For 8 crystals that contain lithium, the minimum direct gaps listed here were obtained from calculations with rev-vdW-DF2, carried out in VASP 6.6.1. Structural relaxation preceded these calculations and was carried out with PBEsol. Unlike the other columns, the mean atomic mass requires no calculation, being fixed by the formula.

```
crystal,mean atomic mass (u),minimum direct gap (eV)
Li2HgSnSe3S (Cm),75,0.893
KLiTe (P4/nmm),58,2.527
Li2H6SeSO10 (P1),15,4.056
LiAlS2 (P3m1),25,1.516
LiSiNO (Pca2_1),16,5.627
LiNbS3 (Amm2),39,0.918
LiNbO3 (C2/m),30,3.618
Li2Nb4O11 (C2/m),33,2.713
```

The largest minimum direct gap in the table belongs to LiSiNO (5.627 eV). The smallest is that of Li2HgSnSe3S (0.893 eV). In general, a higher mean atomic mass is accompanied by a smaller minimum direct gap, though the relation is not strict. The tendency does not hold for Li2Nb4O11 and LiAlS2. With a mean atomic mass of 33 u, Li2Nb4O11 lies above LiAlS2 at 25 u, yet the minimum direct gap of Li2Nb4O11 is larger, with 2.713 eV against 1.516 eV.